We calculate longitudinal speed of sound and lattice parameter b for 6 crystals of the NiAs type with PBEsol, running VASP, and list the results below.

```
crystal,longitudinal speed of sound (km/s),b (Å)
TiS,7.9,5.556
NiSe,4.8,6.322
CoTe,4.8,6.672
NiSb,4.8,6.779
NiTe,4.4,6.883
ZnTe,3.4,6.937
```

Among these crystals, ZnTe shows the largest lattice parameter b (6.937 Å), while TiS shows the smallest (5.556 Å). The longitudinal speed of sound and the lattice parameter b tend to move in opposite directions: a higher longitudinal speed of sound usually comes with a smaller lattice parameter b. The 3 crystals that contain tellurium have a mean lattice parameter b of 6.831 Å. The others average 6.219 Å.